Calculated defect formation energy and outward shift of the neighbours of point defects in crystals that contain oxygen

Calculations with LDA in the unnamed plane-wave code provided the defect formation energy and outward shift of the neighbours of 12 point defects in crystals that contain oxygen, which are presented in the following table.

| crystal | crystal structure | defect | defect formation energy (eV) | mean outward shift of neighbours (Å) |
|---|---|---|---|---|
| LiTiPO5 | Pnma | O vacancy (site 1 of 4), cell of 31 atoms | 5.0 | −0.215 |
| La3LuO6 | Cm | La vacancy (site 3 of 3), cell of 29 atoms | 12.8 | 0.153 |
| GaCuGe2O6 | R3 | Cu vacancy, cell of 39 atoms | −0.5 | 0.020 |
| Li2SiO3 | Cmc2_1 | Li-on-Si antisite, cell of 48 atoms | 10.6 | 0.171 |
| ZrHfO4 | P-4m2 | Hf vacancy, +2.4% biaxial strain in the (001) plane, cell of 47 atoms | 16.9 | 0.104 |
| SiO2 | P4_2/mnm | Si vacancy, cell of 23 atoms | 14.9 | 0.103 |
| Sr2HfSnO6 | C2/m | O vacancy (3-fold site), cell of 29 atoms | 5.2 | −0.144 |
| MnMoO4 | P2/c | Mo vacancy, cell of 23 atoms | 5.0 | 0.077 |
| NaInW2O8 | P2 | O vacancy (site 3 of 4), cell of 23 atoms | 4.4 | −0.165 |
| Ba2TiSnO6 | Fm-3m | Sn vacancy, cell of 39 atoms | 11.0 | 0.095 |
| K2TaNbO6 | P4/mmm | O vacancy (next to 2 Nb), cell of 29 atoms | 5.7 | 0.166 |
| Ti2NbVO8 | Cm | Nb-on-Ti antisite (site 2 of 2), cell of 36 atoms | 1.2 | 0.012 |

Of all entries, the Hf vacancy in ZrHfO4 has the highest defect formation energy and the Cu vacancy in GaCuGe2O6 the lowest defect formation energy, at 16.9 eV and −0.5 eV respectively. In the majority of cases, the crystals of larger outward shift of the neighbours are also those of higher defect formation energy. One departure from the trend concerns the Cu vacancy in GaCuGe2O6 and the O vacancy in LiTiPO5. With 0.020 Å against −0.215 Å, the Cu vacancy in GaCuGe2O6 has the larger outward shift of the neighbours, but its defect formation energy (−0.5 eV) is lower than that of the O vacancy in LiTiPO5 (5.0 eV).